The table lists net spin moments per atom for 6 crystals that contain tin, calculated with HSEsol in the unnamed code. The crystal structures were relaxed beforehand with PBEsol. Mean atomic masses are taken from the formulas, not from the calculations.

```json
[
  {"crystal": "CuSnF6 (P-1)", "net moment per atom (μB)": 0.12, "mean atomic mass (u)": 37},
  {"crystal": "La2FeSnS6 (Fm-3m)", "net moment per atom (μB)": 0.42, "mean atomic mass (u)": 64},
  {"crystal": "CuSnO3 (R32)", "net moment per atom (μB)": 0.20, "mean atomic mass (u)": 46},
  {"crystal": "MnCu2SnS4 (I-42m)", "net moment per atom (μB)": 0.62, "mean atomic mass (u)": 54},
  {"crystal": "CdCu2SnO4 (P-3m1)", "net moment per atom (μB)": 0.07, "mean atomic mass (u)": 53},
  {"crystal": "BaMn2Sn2 (I4/mmm)", "net moment per atom (μB)": 0.00, "mean atomic mass (u)": 97}
]
```

The largest net spin moment per atom is found for MnCu2SnS4 and the smallest net spin moment per atom for BaMn2Sn2, at 0.62 μB and 0.00 μB. Across these crystals, the net spin moment per atom gives no clear indication of the mean atomic mass.